# Table of formation energy and volume per atom, crystals that contain titanium

Calculated values of formation energy and volume per atom follow for 20 crystals that contain titanium. Method: PET-OMat-S. Program: UPET. Caveat: a calculated result does not mean the crystal can be made. Some of these crystals exist only on paper.

| crystal | formation energy (eV/atom) | volume per atom (Å³) |
|---|---|---|
| La3Ti3Al2C2 (P4mm) | −0.1875 | 20.522 |
| Ti2AlSn (P6_3/mmc) | −0.1676 | 18.686 |
| Ti3Sn (Fm-3m) | −0.2012 | 18.033 |
| TiTa (P4/mmm) | 0.1243 | 17.993 |
| TiVHg (I4mm) | 0.1464 | 17.183 |
| HfTiNb2Ge8 (C222) | −0.3931 | 16.772 |
| Ti3NbCu2 (P4/mmm) | −0.0263 | 15.599 |
| TiAlPt2 (P4/mmm) | −0.9628 | 15.058 |
| Ti2TaVSi4 (Pmmm) | −0.3977 | 14.582 |
| ZrTiN (Pmn2_1) | −1.2782 | 14.339 |
| Ti2NiPtSi2 (Pmn2_1) | −0.9066 | 14.138 |
| TiAl2Co (Heusler) | −0.2898 | 13.917 |
| TiFeCoPt (P4mm) | −0.3655 | 13.564 |
| TiNi3Ir3W (Pmm2) | −0.3865 | 13.386 |
| TiVMnCu (P4mm) | −0.1219 | 13.113 |
| ZrHf6TiN8 (Fm-3m) | −1.7993 | 11.479 |
| TiTa3C4 (Pm-3m) | −0.7457 | 11.010 |
| ScTiN2 (P4mm) | −1.8550 | 10.508 |
| Ti2Ta2VN5 (P-6m2) | −1.3168 | 10.065 |
| Ti6VC2N5 (R3m) | −1.4245 | 9.657 |

Sorting by formation energy roughly sorts by volume per atom too. A higher formation energy mostly means a larger volume per atom. An exception: TiVMnCu has a higher formation energy than HfTiNb2Ge8 (−0.1219 eV/atom, −0.3931 eV/atom), but a smaller volume per atom (13.113 Å³, 16.772 Å³).

The same kind of exception occurs for TiFeCoPt and TiAlPt2. TiFeCoPt has the higher formation energy, −0.3655 eV/atom compared with −0.9628 eV/atom. Its volume per atom, however, is smaller, 13.564 Å³ compared with 15.058 Å³. For crystals that contain nitrogen (5 of them), the average volume per atom is 11.210 Å³. For the others it is 15.570 Å³.